For 9 crystals that contain lead, the table reports the mean nearest-neighbour distance and density, computed at the PBEsol level in Quantum ESPRESSO. The mean atomic mass is not a calculated result. It follows directly from the chemical formula.

| crystal | structure | mean atomic mass (u) | mean nearest-neighbour distance (Å) | density (g/cm³) |
|---|---|---|---|---|
| Ti4Pb2O9F2 | C2/m | 46.3 | 1.983 | 6.244 |
| MgGePb2N4 | I-42m | 70.9 | 2.032 | 7.618 |
| HfNbPb2O6 | P4/mmm | 78.2 | 2.194 | 9.579 |
| ZrPb4O6 | R-3c | 92.4 | 2.262 | 9.451 |
| Rh4PbAs | R-3m | 115.6 | 2.459 | 11.215 |
| CdCu2PbTe4 | I-42m | 119.6 | 2.635 | 6.540 |
| Ru2Pb3 | P-4c2 | 164.7 | 2.662 | 13.285 |
| Li2InPb | Heusler | 84.0 | 2.968 | 6.932 |
| TlPbI2Br | P4/mmm | 149.1 | 3.243 | 5.560 |

Crystals with a larger mean nearest-neighbour distance tend to have a higher mean atomic mass as well, although the relation is not strict. Li2InPb and Rh4PbAs run against the tendency: with a mean nearest-neighbour distance of 2.968 Å against 2.459 Å, Li2InPb has the larger mean nearest-neighbour distance, whereas its mean atomic mass, 84.0 u against 115.6 u, is lower. The mean nearest-neighbour distance ranges from 1.983 Å for Ti4Pb2O9F2 to 3.243 Å for TlPbI2Br.